**Computed distance to the site's neighbours and substitution energy of iron-doped crystals**

The distance to the site's neighbours and substitution energy in the following table were computed in UPET with PET-OMat-S, for 20 iron-doped crystals.

| crystal | crystal structure | defect | mean distance to neighbours (Å) | substitution energy (eV) |
|---|---|---|---|---|
| Li5Al4 | P-3m1 | Fe-doped, cell of 36 atoms | 2.83 | 1.0 |
| Ti3Al | P6_3/mmc | Fe-doped, cell of 24 atoms | 2.82 | 1.6 |
| Sb | R-3m | Fe-doped, cell of 32 atoms | 2.81 | 1.7 |
| Cs2PtI6 | Fm-3m | Fe-doped, cell of 36 atoms | 2.69 | 0.7 |
| CrRh3 | Cu3Au type | Fe-doped, cell of 32 atoms | 2.67 | 0.4 |
| Mn3Al10 | P6_3/mmc | Fe-doped, cell of 26 atoms | 2.61 | -0.1 |
| Co3IrSi4 | R3 | Fe-doped, cell of 32 atoms | 2.55 | 0.0 |
| TiAs | NiAs type | Fe-doped, −0.8% biaxial strain in the (0001) plane, cell of 36 atoms | 2.55 | 2.0 |
| NiCu | WC type | Fe-doped, cell of 36 atoms | 2.52 | 0.1 |
| AlGa2SbAs2 | P3m1 | Fe-doped, cell of 24 atoms | 2.51 | 1.6 |
| NaAlSi | P4/nmm | Fe-doped, +0.75% biaxial strain in the (001) plane, cell of 24 atoms | 2.46 | 0.5 |
| NiSbS | P2_13 | Fe-doped, cell of 24 atoms | 2.41 | 0.1 |
| AlCo2Si2 | P-3m1 | Fe-doped, cell of 30 atoms | 2.39 | 1.0 |
| Co9S8 | Fm-3m | Fe-doped, cell of 34 atoms | 2.30 | 0.0 |
| OsB2 | Pmmn | Fe-doped, cell of 24 atoms | 2.15 | -0.2 |
| Ru2B3 | P6_3/mmc | Fe-doped, cell of 40 atoms | 2.13 | 0.4 |
| CoB | Pnma | Fe-doped, cell of 32 atoms | 2.11 | 0.1 |
| InAlN2 | P3m1 | Fe-doped, +1.6% biaxial strain in the (0001) plane, cell of 36 atoms | 2.07 | 3.6 |
| TaSiC2 | P6_3mc | Fe-doped, cell of 32 atoms | 1.99 | 1.4 |
| VSiC2 | R3m | Fe-doped, cell of 28 atoms | 1.95 | 1.0 |

In this table, the substitution energy and the distance to the site's neighbours are not related in any clear way. On average, the substitution energy is 0.1 eV for the 3 crystals that contain boron and 1.0 eV for the remaining ones. For these energies, the defects are taken as neutral, and any atoms added or removed are exchanged with the pure elements.